The data cover 13 point defects in crystals that contain hafnium. For each one the table gives the defect formation energy and maximum shift of a host atom. We calculated them with PBEsol, using VASP 6.6.1.

```
crystal      crystal structure                                                                    defect  defect formation energy (eV)  max. shift of a host atom (Å)
HfTiCN                  P4/mmm  N-on-C antisite, −1% biaxial strain in the (001) plane, cell of 32 atoms                         -1.84                           0.03
HfTa2C3                  P-3m1                                       Ta-on-Hf antisite, cell of 24 atoms                          0.92                           0.03
HfTiN2                   P-6m2                                       Ti-on-Hf antisite, cell of 36 atoms                          0.19                           0.04
ZrHf3C2N2                   Pm                       N vacancy (next to 5 Hf and 1 Zr), cell of 31 atoms                          3.51                           0.07
Hf2TaC3                   Immm                                 C vacancy (site 1 of 2), cell of 29 atoms                          1.08                           0.10
LiYZrHf                   P3m1                                       Li-on-Zr antisite, cell of 36 atoms                          0.86                           0.11
HfCo4Mo                  F-43m                                       Mo-on-Co antisite, cell of 24 atoms                          0.57                           0.12
Zr3Hf3Al2N2               Amm2                        Al-on-Hf antisite (14-fold site), cell of 30 atoms                          1.60                           0.16
HfV2               cubic Laves                                              Hf vacancy, cell of 23 atoms                          3.62                           0.19
Hf2SiGeO8                  I-4                                Hf vacancy (site 2 of 2), cell of 23 atoms                         17.92                           0.28
Rb2Hf2O5                P4/mmm                                              Hf vacancy, cell of 35 atoms                         14.51                           0.45
Hf2Pd                   I4/mmm                                              Hf vacancy, cell of 26 atoms                          3.49                           0.46
Zr3Hf2Pb                 P-6m2                                         Zr interstitial, cell of 25 atoms                          3.89                           1.75
```

Among these crystals, the defect formation energy of the Hf vacancy in Hf2SiGeO8 is highest, at 17.92 eV. The defect formation energy of the N-on-C antisite in HfTiCN is lowest, at -1.84 eV. As a rule of thumb, a higher defect formation energy comes with a larger maximum shift of a host atom in this table. Some crystals do not follow it. Compare the N vacancy in ZrHf3C2N2 and the Mo-on-Co antisite in HfCo4Mo. The N vacancy in ZrHf3C2N2 has the higher defect formation energy, 3.51 eV against 0.57 eV. But its maximum shift of a host atom is smaller, 0.07 Å against 0.12 Å. Each defect is neutral. The reference for added or removed atoms is the pure element.